For 11 crystals of the CsCl type, the table gives the Fermi velocity and density of states near the Fermi level as obtained from rSCAN calculations carried out with VASP. These calculations start from structures relaxed with PBE, not with the method used for the properties themselves. No calculation enters the mean atomic mass. It follows from the formula of each crystal.

| crystal | mean atomic mass (u) | mean Fermi velocity (×10⁵ m/s) | DOS within 0.2 eV of the Fermi level (states/eV per atom) |
|---|---|---|---|
| InPd | 110.62 | 10.74 | 0.337 |
| NbMo | 94.43 | 8.61 | 0.568 |
| NbW | 138.37 | 8.03 | 0.597 |
| TiRu | 74.47 | 7.33 | 0.229 |
| AlRu | 64.03 | 5.65 | 0.783 |
| TaNb | 136.93 | 5.48 | 1.432 |
| NbAg | 100.39 | 3.57 | 0.725 |
| NbRu | 96.99 | 3.40 | 1.574 |
| TaRu | 141.01 | 3.40 | 1.510 |
| FeNi | 57.27 | 2.92 | 1.302 |
| ZrCu | 77.39 | 2.91 | 1.394 |

As a rule, though not always, a crystal with a higher Fermi velocity has a lower density of states near the Fermi level. NbRu and ZrCu go against this trend. NbRu has the higher Fermi velocity of the two (3.40 ×10⁵ m/s against 2.91 ×10⁵ m/s), yet its density of states near the Fermi level, 1.574 states/eV per atom, is higher than that of ZrCu, 1.394 states/eV per atom. The highest Fermi velocity in the table belongs to InPd (10.74 ×10⁵ m/s), the lowest to ZrCu (2.91 ×10⁵ m/s).